### Volume per atom, minimum optical phonon frequency, maximum zone-centre phonon frequency without LO shift and minimum direct gap of crystals that contain carbon

The volume per atom, minimum optical phonon frequency, maximum zone-centre phonon frequency without LO shift and minimum direct gap of 9 crystals that contain carbon were calculated with r2SCAN+D3(BJ) in the unnamed plane-wave code, and the results are collected in the following table.

```
crystal,structure,volume per atom (Å³),min. optical phonon at Γ (cm⁻¹),"max. phonon at Γ, no LO shift (cm⁻¹)",minimum direct gap (eV)
H3C8NOF2,P2_1/c,10.0,42.58,3454.07,1.111
H25C23NO4,P-1,9.2,27.09,3294.08,2.000
H3C4O,P2_1/c,9.9,42.90,3280.23,2.934
H2SeC4N,P2_1/c,12.3,32.87,3215.41,2.948
H5C9Cl,P-1,10.3,25.05,3207.21,1.271
CuBC4N4,P-43m,15.5,77.56,2320.78,3.614
C8NCl4,P-1,15.8,32.04,2268.74,1.263
Te2C,Pa-3,36.0,17.93,1116.20,1.549
GeSiC2,P-6m2,15.0,46.02,940.51,1.931
```

Maximum zone-centre phonon frequency without LO shift and volume per atom are negatively correlated in this set: crystals whose maximum zone-centre phonon frequency without LO shift is higher mostly have a smaller volume per atom. C8NCl4 and GeSiC2 run counter to this tendency. With 2268.74 cm⁻¹, C8NCl4 has a higher maximum zone-centre phonon frequency without LO shift than GeSiC2 with 940.51 cm⁻¹, but a larger volume per atom: 15.8 Å³ compared with 15.0 Å³.

These calculations say nothing about whether all of the crystals can be made, and some exist only on paper.